Below are 15 point defects in crystals that contain cadmium with their defect formation energy and gap between filled and empty levels. All values were calculated with r2SCAN using GPAW 26.7.0.

| crystal | crystal structure | defect | defect formation energy (eV) | gap between filled and empty levels (eV) |
|---|---|---|---|---|
| BeCd3Se2S2 | P3m1 | S-on-Se antisite (next to 3 Be and 1 Cd), cell of 32 atoms | 0.01 | 1.32 |
| Cd2SeS | P3m1 | Se-on-S antisite (site 2 of 2), cell of 32 atoms | 0.12 | 1.16 |
| ZnCd3Se4 | P-43m | Cd-on-Zn antisite, cell of 32 atoms | 0.13 | 1.15 |
| Cd2TeSe | C222 | Te-on-Se antisite (site 2 of 2), cell of 24 atoms | 0.40 | 1.04 |
| CdSnAs2 | I-42d | As-on-Sn antisite, cell of 32 atoms | 1.29 | 0.00 |
| MgCdS2 | P3m1 | Cd-on-Mg antisite, cell of 36 atoms | 1.70 | 2.41 |
| Cr2CdSe4 | spinel | Cd-on-Cr antisite, cell of 28 atoms | 1.80 | 0.00 |
| CdP2 | Pna2_1 | P interstitial, cell of 25 atoms | 2.30 | 0.00 |
| CdTe | wurtzite | Cd-on-Te antisite, cell of 36 atoms | 2.44 | 0.00 |
| Cd5Te2SeS2 | R3m | Te vacancy (site 1 of 2), cell of 29 atoms | 2.45 | 0.68 |
| ZnCdTeSe | Cm | Cd-on-Te antisite (site 2 of 3), cell of 24 atoms | 3.07 | 0.00 |
| CdZnS2 | P-4m2 | S vacancy, cell of 31 atoms | 3.07 | 2.03 |
| MgCdTe2 | P3m1 | Te vacancy (next to 3 Cd and 1 Mg), cell of 35 atoms | 3.12 | 1.58 |
| ZnCd3S4 | Cm | S-on-Cd antisite (site 2 of 3), cell of 32 atoms | 3.33 | 1.39 |
| Mg4ZnCdO6 | P2/m | O vacancy (site 2 of 4), cell of 23 atoms | 4.73 | 2.20 |

At 4.73 eV, the defect formation energy of the O vacancy in Mg4ZnCdO6 is the highest defect formation energy here. The lowest defect formation energy is that of the S-on-Se antisite in BeCd3Se2S2, at 0.01 eV. For this set, the defect formation energy and the gap between filled and empty levels look largely unrelated.

The mean defect formation energy is 1.14 eV across the 7 crystals that contain selenium, compared with 2.75 eV across the others. The Cd-on-Te antisite in ZnCdTeSe and the Te vacancy in MgCdTe2 have nearly the same defect formation energy (3.07 eV and 3.12 eV), but clearly different values of gap between filled and empty levels: 0.00 eV and 1.58 eV.